Calculated values of maximum shift of a host atom, defect formation energy and outward shift of the neighbours for oxygen vacancies

For 12 oxygen vacancies, the table gives the maximum shift of a host atom, defect formation energy and outward shift of the neighbours. The values come from calculations with SevenNet-l3i5, carried out in SevenNet.

| crystal | crystal structure | defect | max. shift of a host atom (Å) | defect formation energy (eV) | mean outward shift of neighbours (Å) |
|---|---|---|---|---|---|
| CaCu2O3 | Pmmn | O vacancy (4-fold site), cell of 23 atoms | 0.22 | 2.603 | -0.07 |
| MgZnAl4O8 | F-43m | O vacancy (next to 3 Al and 1 Zn), cell of 27 atoms | 0.62 | 6.239 | -0.15 |
| SnSiO4 | P2_1 | O vacancy (site 2 of 4), cell of 23 atoms | 0.68 | 3.678 | -0.17 |
| CuScO2 | P6_3/mmc | O vacancy, cell of 31 atoms | 0.28 | 5.371 | -0.28 |
| MgZnO2 | P-4m2 | O vacancy, cell of 31 atoms | 0.25 | 5.051 | -0.11 |
| Al3GaO6 | Cm | O vacancy (site 2 of 6), cell of 29 atoms | 0.28 | 7.125 | -0.10 |
| MgAlGaO4 | Imma | O vacancy (next to 1 Al, 2 Ga and 1 Mg), cell of 27 atoms | 0.30 | 6.053 | -0.13 |
| TaNbO5 | Pm | O vacancy (site 4 of 5), cell of 27 atoms | 0.19 | 5.389 | 0.15 |
| SrTiO3 | cubic perovskite | O vacancy, cell of 39 atoms | 0.12 | 4.974 | 0.10 |
| Si3SnO8 | Cmmm | O vacancy (next to 2 Si and 1 Sn), cell of 23 atoms | 0.57 | 4.364 | -0.09 |
| KNbO3 | Amm2 | O vacancy (5-fold site), cell of 29 atoms | 0.17 | 5.326 | 0.07 |
| ScInCu2O4 | P-3m1 | O vacancy (site 2 of 2), cell of 31 atoms | 0.52 | 3.963 | -0.52 |

The outward shift of the neighbours is largest for the O vacancy in TaNbO5 (0.15 Å). It is smallest for the O vacancy in ScInCu2O4 (-0.52 Å). As a rule, a larger outward shift of the neighbours goes with a smaller maximum shift of a host atom, though the rule need not hold for every pair. One exception is the O vacancy in Si3SnO8. Its outward shift of the neighbours of -0.09 Å exceeds the -0.28 Å of the O vacancy in CuScO2, but its maximum shift of a host atom (0.57 Å) is larger than that of the O vacancy in CuScO2 (0.28 Å). Averaged over the 3 crystals that contain copper, the outward shift of the neighbours is -0.29 Å. For the remaining crystals the mean is -0.05 Å. The defects are taken as neutral. Any atom added or removed is exchanged with its pure element.